Density of states near the Fermi level, mean nearest-neighbour distance, surface energy and work function across films with (010) faces that contain germanium

For 15 films with (010) faces that contain germanium, density of states near the Fermi level, mean nearest-neighbour distance, surface energy and work function were calculated with r2SCAN, using the unnamed code. The results are tabulated below.

\begin{tabular}{lrrrrrr}
\hline
crystal & crystal structure & film & DOS within 0.2 eV of the Fermi level (states/eV per atom) & mean nearest-neighbour distance (Å) & surface energy (J/m²) & work function (eV) \\
\hline
Th2SiGe(010) & Pmc2\_1 & 5.9 Å & 1.1 & 2.83 & 1.45 & 3.1 \\
ScZrGa2Ge2(010) & Amm2 & 9.7 Å & 0.4 & 2.74 & 1.25 & 4.1 \\
Ti2SiGe(010) & C2/m & 5.5 Å & 0.8 & 2.63 & 1.71 & 4.1 \\
HfPtGe2(010) & Pmn2\_1 & 11.5 Å & 0.5 & 2.61 & 1.38 & 3.9 \\
Hf3CoPd2Ge3(010) & Amm2 & 11.8 Å & 0.5 & 2.57 & 2.10 & 3.6 \\
TiSiGe(010) & Fdd2 & 10.8 Å & 0.6 & 2.56 & 1.85 & 3.9 \\
TiNbSiGe(010) & Cm & 9.1 Å & 0.4 & 2.56 & 1.72 & 4.2 \\
WMoSi3Ge(010) & Amm2 & 6.8 Å & 0.6 & 2.54 & 2.21 & 4.3 \\
W2MoSi5Ge(010) & Cm & 6.8 Å & 0.7 & 2.54 & 2.28 & 4.3 \\
TiNiGe2(010) & Pmn2\_1 & 11.5 Å & 0.5 & 2.46 & 1.17 & 4.1 \\
Pd2SiGe(010) & Pmc2\_1 & 12.3 Å & 0.4 & 2.44 & 1.62 & 4.3 \\
NiPdSiGe(010) & Pmn2\_1 & 10.9 Å & 0.4 & 2.38 & 1.50 & 4.7 \\
CoNiGe2(010) & Pmn2\_1 & 10.7 Å & 0.7 & 2.33 & 2.39 & 4.8 \\
NiGe(010) & Pnma & 8.6 Å & 0.5 & 2.31 & 1.63 & 4.7 \\
Ni2SiGe(010) & Pmc2\_1 & 17.2 Å & 0.4 & 2.28 & 2.17 & 4.4 \\
\hline
\end{tabular}

CoNiGe2(010) has the largest work function, 4.8 eV. Th2SiGe(010) has the smallest, 3.1 eV. Crystals with a larger mean nearest-neighbour distance mostly have a smaller work function. The tendency does not hold for ScZrGa2Ge2(010) and Hf3CoPd2Ge3(010). Despite a larger mean nearest-neighbour distance (2.74 Å against 2.57 Å), ScZrGa2Ge2(010) has a larger work function, 4.1 eV against 3.6 eV.